### Calculated longitudinal speed of sound, lattice parameter a and bulk modulus of crystals with the fluorite structure

Values: longitudinal speed of sound, lattice parameter a and bulk modulus of 7 crystals with the fluorite structure, obtained from PET-OMat-S calculations run in UPET.

```
crystal	longitudinal speed of sound (km/s)	a (Å)	bulk modulus (GPa)
CoSi2	7.57	5.36	178
NiSi2	6.37	5.43	142
CoGe2	5.02	5.65	130
RuGe2	4.40	5.94	123
NiCu2	4.39	5.46	118
CoCu2	4.06	5.50	108
CuSn2	3.46	6.50	66
```

Ranking the crystals by longitudinal speed of sound or by bulk modulus gives the same order. Averaged over the 3 crystals that contain copper, the bulk modulus is 97 GPa, against 143 GPa for the remainder. The bulk modulus ranges from 66 GPa for CuSn2 to 178 GPa for CoSi2.